For 10 point defects in crystals that contain aluminium, outward shift of the neighbours, maximum shift of a host atom and gap between filled and empty levels were calculated with Quantum ESPRESSO 7.5 at the PBE level, and the results are collected below.

<table>
<tr><th>crystal</th><th>crystal structure</th><th>defect</th><th>mean outward shift of neighbours (Å)</th><th>max. shift of a host atom (Å)</th><th>gap between filled and empty levels (eV)</th></tr>
<tr><td>AlInSbAs</td><td>P222_1</td><td>Al vacancy, cell of 31 atoms</td><td>-0.28</td><td>0.50</td><td>0.0</td></tr>
<tr><td>AlInAs2</td><td>P-4m2</td><td>As vacancy, +2% biaxial strain in the (001) plane, cell of 31 atoms</td><td>-0.07</td><td>0.55</td><td>0.0</td></tr>
<tr><td>InAlN2</td><td>P3m1</td><td>N vacancy (next to 1 Al and 3 In), cell of 35 atoms</td><td>-0.06</td><td>0.25</td><td>0.0</td></tr>
<tr><td>Al2O3</td><td>R-3c</td><td>O vacancy, cell of 39 atoms</td><td>-0.04</td><td>0.11</td><td>3.9</td></tr>
<tr><td>AlGa5P6</td><td>P3m1</td><td>P-on-Ga antisite (site 2 of 5), cell of 36 atoms</td><td>0.04</td><td>0.08</td><td>0.3</td></tr>
<tr><td>Al12Sb2AsP9</td><td>Cm</td><td>P-on-Al antisite (site 8 of 8), cell of 24 atoms</td><td>0.04</td><td>0.11</td><td>0.2</td></tr>
<tr><td>Al2GaInO6</td><td>R3</td><td>Ga-on-Al antisite (site 2 of 2), cell of 40 atoms</td><td>0.06</td><td>0.07</td><td>2.9</td></tr>
<tr><td>AlInAsP</td><td>Pm</td><td>In-on-As antisite (site 2 of 3), cell of 24 atoms</td><td>0.15</td><td>0.23</td><td>0.0</td></tr>
<tr><td>YAl3O6</td><td>C2/m</td><td>Al vacancy (6-fold site), cell of 29 atoms</td><td>0.23</td><td>0.42</td><td>0.0</td></tr>
<tr><td>Ga3AlN4</td><td>P-43m</td><td>Al vacancy, cell of 31 atoms</td><td>0.25</td><td>0.25</td><td>0.4</td></tr>
</table>

With some exceptions, the crystals whose maximum shift of a host atom is larger show a smaller gap between filled and empty levels. For the Al vacancy in Ga3AlN4 and the P-on-Al antisite in Al12Sb2AsP9, things go the other way: the Al vacancy in Ga3AlN4 leads in maximum shift of a host atom with 0.25 Å against 0.11 Å, but its gap between filled and empty levels is larger, at 0.4 eV compared with 0.2 eV.